# Calculated lattice parameter a and density of crystals with the bcc structure

In the following table, 10 crystals with the bcc structure are compared by their lattice parameter a and density, each value calculated with TPSS in JDFTx.

```
crystal  a (Å)  density (g/cm³)
In        3.73             7.33
Ti        3.24             4.67
Mo        3.15            10.22
Au        3.27            18.73
Pd        3.10            11.87
Pb        3.90            11.58
Pt        3.15            20.78
La        4.17             6.34
Zn        3.10             7.30
Al        3.24             2.63
```

As far as this table shows, the density cannot be told from the lattice parameter a. Ti and Au have nearly the same lattice parameter a, 3.24 Å and 3.27 Å, but clearly different density, 4.67 g/cm³ and 18.73 g/cm³.